## Densities of crystals of two elements: calculated values

The table lists the calculated densities of 12 crystals of two elements, obtained at the PBE level with VASP. Unlike the other columns, the mean atomic mass required no calculation beyond the formula.

<table>
<tr><th>crystal</th><th>density (g/cm³)</th><th>mean atomic mass (u)</th></tr>
<tr><td>Si4Ge (Cm)</td><td>2.9</td><td>37.0</td></tr>
<tr><td>Zr4H5 (P-42m)</td><td>5.7</td><td>41.1</td></tr>
<tr><td>GeS (zinc blende)</td><td>3.1</td><td>52.3</td></tr>
<tr><td>RuSi (Pnma)</td><td>7.9</td><td>64.6</td></tr>
<tr><td>VSe (NiAs type)</td><td>6.1</td><td>65.0</td></tr>
<tr><td>Al2Pd3 (I4/mmm)</td><td>8.4</td><td>74.6</td></tr>
<tr><td>RuMo (R-3m)</td><td>11.0</td><td>98.5</td></tr>
<tr><td>Cu2Ir (CdI2 type)</td><td>13.5</td><td>106.4</td></tr>
<tr><td>ZrTe (WC type)</td><td>7.5</td><td>109.4</td></tr>
<tr><td>Nb3Bi (Pm-3n)</td><td>10.5</td><td>121.9</td></tr>
<tr><td>Cu3Pt7 (C2)</td><td>17.5</td><td>155.6</td></tr>
<tr><td>CuAu4 (C2/m)</td><td>16.8</td><td>170.3</td></tr>
</table>

- The mean atomic mass and the density tended to go up together in this table.
- A counterexample came from ZrTe and Al2Pd3: with 109.4 u the mean atomic mass of ZrTe was higher than the 74.6 u of Al2Pd3, but its density of 7.5 g/cm³ was lower than 8.4 g/cm³.
- At first sight ZrTe might have been expected to be the denser material, since its atoms were heavier. Each of them, however, occupied 24.260 Å³ against 14.684 Å³ in Al2Pd3. With density equal to mean atomic mass over volume per atom, that tipped the balance toward Al2Pd3.
- A similar departure appeared when Nb3Bi was set beside Cu2Ir. Although the mean atomic mass of Nb3Bi was higher, at 121.9 u to 106.4 u, its density was lower, at 10.5 g/cm³ against 13.5 g/cm³.
- Although the atoms of Nb3Bi were heavier, it was the less dense of the two. They occupied 19.353 Å³ each, compared with 13.079 Å³ in Cu2Ir, and density is mean atomic mass over volume per atom.
- No crystal in the table exceeded the density of Cu3Pt7, which came to 17.5 g/cm³, and none fell below the 2.9 g/cm³ of Si4Ge.
- The 3 crystals that contain copper had a mean density of 15.9 g/cm³, the rest one of 7.0 g/cm³.